For 10 crystals that contain silicon, we calculated the longitudinal speed of sound and Young's modulus with PET-MAD-S 1.6, using UPET 0.3.1, and collect the results here.

<table>
<tr><th>crystal</th><th>longitudinal speed of sound (km/s)</th><th>Young's modulus (GPa)</th></tr>
<tr><td>NbMoSiC (R3m)</td><td>6.89</td><td>227.4</td></tr>
<tr><td>ZrNb3Si4 (Pm)</td><td>7.10</td><td>267.9</td></tr>
<tr><td>Zr2HfTiSi4 (P2_1)</td><td>6.30</td><td>222.2</td></tr>
<tr><td>Ti3W2Si3 (P6_3/mcm)</td><td>6.26</td><td>260.9</td></tr>
<tr><td>ZrTa2SiC4 (P3m1)</td><td>6.15</td><td>222.0</td></tr>
<tr><td>Si4Ge2SnC (Pm)</td><td>6.03</td><td>127.2</td></tr>
<tr><td>Cu4SiGeTe6 (Cm)</td><td>3.82</td><td>60.9</td></tr>
<tr><td>HfSiS (P4/nmm)</td><td>5.66</td><td>221.3</td></tr>
<tr><td>Si4Ge5Sn2C (Cm)</td><td>5.35</td><td>109.8</td></tr>
<tr><td>Si3Ge3N8 (C2)</td><td>9.40</td><td>337.4</td></tr>
</table>

In this set, the longitudinal speed of sound is highest for Si3Ge3N8 (9.40 km/s) and lowest for Cu4SiGeTe6 (3.82 km/s). On the whole, entries whose longitudinal speed of sound is higher also show a higher Young's modulus. Compare NbMoSiC and Ti3W2Si3: NbMoSiC has the higher longitudinal speed of sound, 6.89 km/s against 6.26 km/s, yet its Young's modulus of 227.4 GPa is lower than the 260.9 GPa found for Ti3W2Si3.